Below are maximum zone-centre phonon frequency without LO shift, formation energy, mean nearest-neighbour distance and minimum optical phonon frequency of 12 crystals that contain aluminium. They come from PET-OMAD-S calculations run in UPET 0.3.1.

| crystal | structure | max. phonon at Γ, no LO shift (cm⁻¹) | formation energy (eV/atom) | mean nearest-neighbour distance (Å) | min. optical phonon at Γ (cm⁻¹) |
|---|---|---|---|---|---|
| ScAlN2 | P-3m1 | 737.6 | -1.67 | 2.122 | 121.7 |
| Hf3TiAlSi3 | Pm | 432.6 | -0.76 | 2.555 | 101.5 |
| AlGa4N5 | R3m | 759.3 | -0.78 | 1.929 | 86.2 |
| Al2PCl | R-3m | 302.9 | -0.35 | 2.584 | 84.0 |
| Al4GaIn2N7 | Imm2 | 766.8 | -0.88 | 1.934 | 78.5 |
| AlB4Sb5 | Imm2 | 600.0 | 0.35 | 2.308 | 69.9 |
| Zr4AlCd | P-6m2 | 282.1 | -0.21 | 2.840 | 63.6 |
| AlInAs2 | P3m1 | 335.1 | -0.12 | 2.512 | 51.1 |
| Al3In3P2N4 | P3m1 | 733.9 | -0.36 | 2.093 | 44.0 |
| Al2GaIn2As5 | R3m | 361.7 | -0.29 | 2.501 | 33.5 |
| AlGa2In3Sb6 | Cm | 298.8 | -0.08 | 2.696 | 31.3 |
| Y2ScAlN4 | Cmmm | 675.9 | -1.55 | 2.222 | -211.7 |

Crystals with a larger mean nearest-neighbour distance mostly have a lower maximum zone-centre phonon frequency without LO shift. One exception involves ScAlN2 and Al3In3P2N4. Of the two, ScAlN2 has the larger mean nearest-neighbour distance, 2.122 Å to 2.093 Å. Its maximum zone-centre phonon frequency without LO shift, at 737.6 cm⁻¹, is higher than the 733.9 cm⁻¹ of Al3In3P2N4. Zr4AlCd has the largest mean nearest-neighbour distance in the table, at 2.840 Å. AlGa4N5 has the smallest, at 1.929 Å.

The table lists imaginary phonon frequencies as negative numbers. Any such value means this form of the structure is not stable.